**Crystals that contain tellurium: band gaps**

For 8 crystals that contain tellurium, the table gives the band gaps as LDA calculations in Elk 10.4.9 yield them. All calculations start from structures that PBEsol had already relaxed. The mean atomic mass does not come from the calculations but follows directly from the formula.

| crystal | mean atomic mass (u) | band gap (eV) |
|---|---|---|
| PbTe (rock salt) | 167.40 | 0.6 |
| TaTe4 (P4/mcc) | 138.27 | 0.0 |
| ZnCdTe2 (P-4m2) | 108.25 | 0.7 |
| CaTe3 (P4/mmm) | 105.72 | 0.0 |
| MgCdTe2 (P3m1) | 97.98 | 1.2 |
| ZnTe (zinc blende) | 96.49 | 1.1 |
| TiTe (NiAs type) | 87.73 | 0.0 |
| TaTeF2 (P4/mmm) | 86.64 | 0.0 |

The band gap varies from crystal to crystal without any evident link to the mean atomic mass.